# Calculated maximum zone-centre phonon frequencies without LO shift for a set of crystals of space group P-3m1

The table lists maximum zone-centre phonon frequencies without LO shift for 12 crystals of space group P-3m1, calculated at the PBEsol level with CP2K 2026.2. The mean atomic mass is not a calculated result but follows from the formula.

| crystal | mean atomic mass (u) | max. phonon at Γ, no LO shift (cm⁻¹) |
|---|---|---|
| Au3Bi2 | 201.8 | 141 |
| La2SeO2 | 77.8 | 388 |
| Li2SnN2 | 32.1 | 554 |
| Sn3Bi2 | 154.8 | 106 |
| Pb3Bi2 | 207.9 | 86 |
| PdPt2 | 165.5 | 206 |
| Al2GaInSe6 | 71.2 | 383 |
| ScGa2InO6 | 39.5 | 665 |
| CsLiI2 | 98.4 | 238 |
| ScGa2InSe6 | 77.3 | 248 |
| Pt3Bi2 | 200.6 | 159 |
| ScGa2InS6 | 49.2 | 355 |

The maximum zone-centre phonon frequency without LO shift is highest for ScGa2InO6, at 665 cm⁻¹, and lowest for Pb3Bi2, at 86 cm⁻¹. A higher maximum zone-centre phonon frequency without LO shift tends to go with a lower mean atomic mass. Compared with ScGa2InS6, La2SeO2 has a higher maximum zone-centre phonon frequency without LO shift, 388 cm⁻¹ against 355 cm⁻¹, but a higher mean atomic mass, 77.8 u against 49.2 u. Pt3Bi2 likewise departs from the trend relative to Sn3Bi2, combining a higher maximum zone-centre phonon frequency without LO shift (159 cm⁻¹ vs. 106 cm⁻¹) with a higher mean atomic mass (200.6 u vs. 154.8 u). Replacing one element by its heavier group neighbours lowers the maximum zone-centre phonon frequency without LO shift each time: ScGa2InO6 665 cm⁻¹, ScGa2InS6 355 cm⁻¹, ScGa2InSe6 248 cm⁻¹. The mean maximum zone-centre phonon frequency without LO shift is 123 cm⁻¹ for the 4 crystals that contain bismuth and 380 cm⁻¹ for all others.